This brief covers 7 crystals of space group P4/mmm. The mean nearest-neighbour distance and density in the table come from my SevenNet-l3i5 calculations in SevenNet 0.13.0. The mean atomic mass needs no calculation. It is fixed by the formula.

```
crystal,mean nearest-neighbour distance (Å),density (g/cm³),mean atomic mass (u)
YAlF6,1.90,2.9,29
TiZn2SiO6,1.94,5.0,30
RbLaTi2S6,2.58,3.8,51
RbLaZr2S6,2.70,4.0,60
RbLaHf2S6,2.67,5.3,77
Cs2SnPbBr6,3.21,4.2,107
AlPt,2.70,12.5,111
```

I find the highest density for AlPt (12.5 g/cm³) and the lowest for YAlF6 (2.9 g/cm³). I see a tendency for a higher mean atomic mass to go with a higher density. It is not without exceptions.

Compare RbLaZr2S6 with TiZn2SiO6: RbLaZr2S6 has the higher mean atomic mass (60 u versus 30 u), but a density (4.0 g/cm³) that is lower than that of TiZn2SiO6 (5.0 g/cm³). The volume per atom explains the result. For RbLaZr2S6 it is 25.17 Å³, for TiZn2SiO6 10.01 Å³, and this larger volume outweighs the heavier atoms of RbLaZr2S6, making RbLaZr2S6 the less dense of the two.